Calculated band gaps for a set of crystals of space group I-42m that contain oxygen

For 9 crystals of space group I-42m that contain oxygen, the band gaps listed in the table are results of calculations carried out with CP2K at the PBEsol level. The geometries entering these calculations stem from an earlier relaxation with PBE. Only the mean atomic mass is independent of the calculations, being determined by the formula alone.

```
crystal   mean atomic mass (u)  band gap (eV)
LaYAl2O6                 37.78            3.5
Hf3TiO8                  59.28            3.4
Cs3NbO8                  51.64            2.7
KLaZr2O6                 45.64            3.5
Hf3NbO8                  63.03            0.0
ZrHf3O8                  62.89            4.5
K3NbO8                   28.18            2.7
AgIO4                    49.79            0.3
Hf3SnO8                  65.18            3.6
```

The band gaps do not follow the mean atomic masses in any recognisable way across these crystals. The comparison of Hf3NbO8 and ZrHf3O8 is instructive: their mean atomic masses, 63.03 u and 62.89 u, nearly coincide, yet their band gaps of 0.0 eV and 4.5 eV are clearly apart.